This table gives the density, lattice parameter a and width of the top valence band of 8 crystals with the rock-salt structure as calculated with PBEsol in the unnamed code. Mean atomic masses were worked out from the formulas and do not depend on the method of calculation.

| crystal | density (g/cm³) | mean atomic mass (u) | a (Å) | top valence band width (eV) |
|---|---|---|---|---|
| LiCl | 2.17 | 21.20 | 5.06 | 1.20 |
| KF | 2.58 | 29.05 | 5.31 | 0.37 |
| TlCl | 6.27 | 119.91 | 6.33 | 2.62 |
| NaF | 2.81 | 20.99 | 4.63 | 0.58 |
| NaCl | 2.21 | 29.22 | 5.60 | 0.80 |
| NaI | 3.79 | 74.95 | 6.40 | 1.00 |
| RbBr | 3.43 | 82.69 | 6.84 | 0.37 |
| CaSe | 3.91 | 59.52 | 5.87 | 1.75 |

In the density column, the top value is found for TlCl and the bottom value for LiCl, 6.27 g/cm³ and 2.17 g/cm³ respectively. The density and the mean atomic mass move mostly in the same direction: a higher density usually goes with a higher mean atomic mass.

Compare NaF with NaCl: although NaF has the higher density, 2.81 g/cm³ as opposed to 2.21 g/cm³, its mean atomic mass (20.99 u) is lower than that of NaCl (29.22 u). The atoms of NaCl are heavier than those of NaF, yet NaCl is less dense. The reason is the volume per atom, which is 22.0 Å³ for NaCl and 12.4 Å³ for NaF. Another case of this kind involves CaSe and RbBr. Although CaSe has the higher density of the two, 3.91 g/cm³ compared with 3.43 g/cm³, its mean atomic mass of 59.52 u is lower than the value of 82.69 u found for RbBr. Comparing RbBr with CaSe, the mean atomic mass is larger for RbBr, but the volume per atom is larger as well, 40.1 Å³ against 25.3 Å³. This is why RbBr is the less dense crystal.